A table of maximum atomic spin moment, band gap and mean nearest-neighbour distance for crystals with the cubic perovskite structure

For each of 17 crystals with the cubic perovskite structure, we calculated the maximum atomic spin moment, band gap and mean nearest-neighbour distance with r2SCAN, using the unnamed code, and the results are collected in the table below.

| crystal | max. spin moment of an atom (μB) | band gap (eV) | mean nearest-neighbour distance (Å) |
|---|---|---|---|
| TiBiO3 | 0.203 | 0.0 | 2.13 |
| RuBiO3 | 0.674 | 0.0 | 2.14 |
| PaBaO3 | 0.720 | 0.2 | 2.43 |
| SrVO3 | 0.882 | 0.0 | 2.08 |
| BaVO3 | 0.940 | 0.0 | 2.13 |
| CaRuO3 | 1.146 | 0.0 | 2.11 |
| RuPbO3 | 1.172 | 0.0 | 2.15 |
| CaNiF3 | 1.244 | 0.0 | 2.20 |
| SrCrO3 | 1.635 | 0.0 | 2.06 |
| VAlO3 | 2.083 | 0.0 | 1.95 |
| BaMnO3 | 2.584 | 0.0 | 2.12 |
| KCoF3 | 2.620 | 0.0 | 2.19 |
| SrFeO3 | 3.301 | 0.0 | 2.07 |
| BiFeO3 | 3.359 | 0.0 | 2.09 |
| KFeF3 | 3.424 | 0.0 | 2.22 |
| KMnF3 | 4.186 | 3.3 | 2.26 |
| RbMnF3 | 4.216 | 3.7 | 2.29 |

PaBaO3 stands out with the largest mean nearest-neighbour distance in the table (2.43 Å), while the smallest mean nearest-neighbour distance belongs to VAlO3 (1.95 Å). The band gap follows the mean nearest-neighbour distance fairly well here. In most pairs of crystals, the one with the larger mean nearest-neighbour distance also has the larger band gap. One exception is worth pointing out: PaBaO3 has a larger mean nearest-neighbour distance than KMnF3 (2.43 Å against 2.26 Å), but its band gap is smaller, 0.2 eV compared with 3.3 eV.